For 10 films that contain germanium, band gap and ionisation energy were calculated with HSE06@PBE using GPAW. The results are listed below. Geometries come from an earlier relaxation with r2SCAN.

```
crystal          crystal structure              film  band gap (eV)  ionisation energy (eV)
MgGeP2(110)                  I-42d             6.1 Å          1.270                     5.7
Li2GeO3(100)                Cmc2_1             9.7 Å          5.647                     7.5
SiGe2Sn(110)                 I-42d   6.3 Å, H-capped          1.962                     5.0
SiGeO4(001)                 P2_1/c             7.0 Å          4.882                     8.4
SiGe2(100)                    C2/m  17.8 Å, H-capped          1.342                     4.6
Si3Ge(100)                  Pmn2_1   7.8 Å, H-capped          2.373                     5.2
Si2Ge(100)                    Imm2   7.8 Å, H-capped          1.886                     5.0
Al2Ga2GeO8(001)               C2/m            22.9 Å          3.371                     8.0
GeO2(100)                   rutile             4.4 Å          4.419                    10.0
Si4GeSn(11-20)                P3m1   6.1 Å, H-capped          2.081                     5.2
```

At the top of the band gap range is Li2GeO3(100) with 5.647 eV. At the bottom is MgGeP2(110) with 1.270 eV. Band gap generally follows ionisation energy: crystals whose ionisation energy is higher mostly have a larger band gap. MgGeP2(110) and SiGe2Sn(110) do not fit this pattern. Ionisation energy is higher for MgGeP2(110) (5.7 eV against 5.0 eV), while its band gap is smaller (1.270 eV against 1.962 eV). GeO2(100) and Li2GeO3(100) also break the tendency. GeO2(100) has the higher ionisation energy of the two, 10.0 eV against 7.5 eV, but its band gap of 4.419 eV is smaller than the 5.647 eV of Li2GeO3(100).